VASP calculations with r2SCAN give the elastic constant C13 and elastic constant C44 of the 14 crystals that contain nitrogen listed here. Whether every one of these crystals can be made is not shown by these calculations. Some exist only on paper.

\begin{tabular}{lrrr}
\hline
crystal & structure & C13 (GPa) & C44 (GPa) \\
\hline
NbMoN2 & P-6m2 & 213.0 & 164.29 \\
MoN2 & P6\_3/mmc & 196.6 & 217.74 \\
TaN & WC type & 152.2 & 248.34 \\
TaV2N3 & R32 & 146.5 & 256.40 \\
NbN & WC type & 138.6 & 226.85 \\
VN & WC type & 132.6 & 282.84 \\
Al4CSN2 & I-42m & 120.8 & 139.02 \\
Sc5InN6 & P4/mmm & 111.8 & 162.04 \\
BaTaNO2 & P4/mmm & 104.3 & 131.40 \\
ScInN2 & R-3m & 99.2 & 91.84 \\
AlGa2N3 & P-3m1 & 81.0 & 152.40 \\
Al4GaAs3N2 & I-4m2 & 78.9 & 69.10 \\
AlBAsN & P3m1 & 51.0 & 78.89 \\
InBAsN & P3m1 & 47.5 & 43.67 \\
\hline
\end{tabular}

The elastic constant C13 ranges from 47.5 GPa for InBAsN to 213.0 GPa for NbMoN2. A higher elastic constant C13 tends to go with a higher elastic constant C44. The trend does not hold for NbMoN2 and VN: with a higher elastic constant C13 (213.0 GPa against 132.6 GPa), NbMoN2 has a lower elastic constant C44 (164.29 GPa against 282.84 GPa). Along VN 132.6 GPa, NbN 138.6 GPa, TaN 152.2 GPa, each step down the group increases the elastic constant C13.